Calculated mean nearest-neighbour distance, surface energy, ionisation energy and electron affinity of films that contain titanium

The table below lists the mean nearest-neighbour distance, surface energy, ionisation energy and electron affinity of 11 films that contain titanium, all calculated with PBEsol in GPAW 26.7.0.

| crystal | crystal structure | film | mean nearest-neighbour distance (Å) | surface energy (J/m²) | ionisation energy (eV) | electron affinity (eV) |
|---|---|---|---|---|---|---|
| TiSiC2(11-20) | R3m | 4.8 Å | 1.8755 | 2.3 | 4.22 | 4.1 |
| Ti2SeS(100) | Imm2 | 6.6 Å | 2.4423 | 1.6 | 3.89 | 3.9 |
| Sr2HfTiO6(100) | I4/m | 11.2 Å | 2.0461 | 1.2 | 6.24 | 3.2 |
| Sr2TiSnO6(100) | I4/m | 8.4 Å | 2.0376 | 1.2 | 6.25 | 3.7 |
| TiSiO4(010) | Cmmm | 12.6 Å | 1.8120 | 1.1 | 7.69 | 6.6 |
| TiO2(110) | rutile | 9.7 Å | 1.8863 | 0.9 | 7.45 | 6.0 |
| KLaTiO4(100) | P4/nmm | 3.8 Å | 2.0597 | 0.7 | 5.36 | 1.7 |
| HfTiO4(100) | Pmn2_1 | 7.8 Å | 1.8501 | 0.5 | 7.41 | 3.5 |
| KTiPBr(11-20) | R3m | 3.8 Å | 2.6217 | 0.3 | 3.10 | 2.8 |
| HfTiSe4(110) | I4_1/amd | 9.3 Å | 2.4324 | 0.2 | 5.96 | 5.2 |
| BaTiSe3(11-20) | P3m1 | 6.8 Å | 2.5485 | 0.0 | 4.97 | 3.7 |

Broadly, where the ionisation energy is higher, the mean nearest-neighbour distance is smaller. Sr2HfTiO6(100) and TiSiC2(11-20) run against this pattern. Sr2HfTiO6(100) has the higher ionisation energy (6.24 eV vs. 4.22 eV), and still its mean nearest-neighbour distance, 2.0461 Å, is larger than the 1.8755 Å found for TiSiC2(11-20). KTiPBr(11-20) has the largest mean nearest-neighbour distance in the table, at 2.6217 Å, and TiSiO4(010) has the smallest mean nearest-neighbour distance, at 1.8120 Å.